Table of surface energy and net spin moment per atom for films with (110) faces that contain nickel

Listed below are the surface energy and net spin moment per atom of 16 films with (110) faces that contain nickel. All values were calculated with PBEsol in VASP.

| crystal | crystal structure | film | surface energy (J/m²) | net moment per atom (μB) |
|---|---|---|---|---|
| MnFeCoNi(110) | Pmm2 | 4.0 Å | 2.61 | 2.18 |
| Fe3Ni2(110) | C2/m | 3.8 Å | 2.75 | 1.98 |
| Fe5CoNi4(110) | P2/m | 8.5 Å | 2.85 | 1.75 |
| FeNi(110) | P4/mmm | 14.0 Å | 2.75 | 1.65 |
| MnCoNi2(110) | F-43m | 5.9 Å | 2.26 | 1.59 |
| Co3Ni(110) | P4/mmm | 3.4 Å | 2.79 | 1.54 |
| FeCoNi2(110) | P4mm | 3.5 Å | 2.67 | 1.52 |
| CoNi(110) | P4/mmm | 3.4 Å | 2.70 | 1.27 |
| FeNi2Pt(110) | Pmmm | 8.4 Å | 2.05 | 1.14 |
| CoNiPt2(110) | Pmmm | 6.4 Å | 2.06 | 0.87 |
| Ni2Pt(110) | I4/mmm | 5.6 Å | 2.45 | 0.62 |
| CoNiCu2(110) | Pmmm | 4.1 Å | 1.89 | 0.59 |
| FeNi3B2(110) | Fmm2 | 5.4 Å | 2.80 | 0.46 |
| AlCoNiRu(110) | F-43m | 6.1 Å | 2.40 | 0.36 |
| Ni2Cu3(110) | I4/mmm | 5.3 Å | 2.20 | 0.16 |
| CoNi3B2(110) | Fmm2 | 5.4 Å | 2.84 | 0.10 |

Across the table, the surface energy gives no clear indication of the net spin moment per atom.